## Table of maximum zone-centre phonon frequency without LO shift and density for crystals of two elements

This table lists the maximum zone-centre phonon frequency without LO shift and density of 12 crystals of two elements, calculated with PBEsol in Quantum ESPRESSO. The mean atomic mass is taken from the formula rather than from the calculations.

\begin{tabular}{lrrr}
\hline
crystal & max. phonon at Γ, no LO shift (cm⁻¹) & mean atomic mass (u) & density (g/cm³) \\
\hline
MgF2 (fluorite) & 392.21 & 20.8 & 3.44 \\
Si5Sn (P3m1) & 482.51 & 43.2 & 3.24 \\
SrH2 (fluorite) & 856.54 & 29.9 & 3.06 \\
KN3 (P4/mmm) & 2169.05 & 20.3 & 1.98 \\
RuGe (CsCl type) & 166.94 & 86.8 & 10.69 \\
HfC (rock salt) & 452.02 & 95.3 & 12.92 \\
ZrZn3 (Cu3Au type) & 225.78 & 71.8 & 7.47 \\
Zn3In (Cu3Au type) & 163.06 & 77.7 & 7.69 \\
ScRh (CsCl type) & 197.10 & 73.9 & 7.60 \\
TiAs (rock salt) & 278.25 & 61.4 & 6.06 \\
TaAl3 (I4/mmm) & 360.33 & 65.5 & 6.98 \\
InBi (zinc blende) & 141.31 & 161.9 & 7.07 \\
\hline
\end{tabular}

- At 12.92 g/cm³, the density of HfC is the highest density here. The lowest density is that of KN3, at 1.98 g/cm³.
- Crystals with a higher density tend to have a higher mean atomic mass as well.
- Not every pair fits. The density of Zn3In is higher than that of InBi (7.69 g/cm³ against 7.07 g/cm³), and still the mean atomic mass of Zn3In is lower (77.7 u against 161.9 u).
- InBi has the heavier atoms but is still the less dense of the two. Its atoms take up more room, at 38.005 Å³ each compared with 16.779 Å³ for Zn3In. Because density is mean atomic mass divided by volume per atom, that is enough to put InBi behind.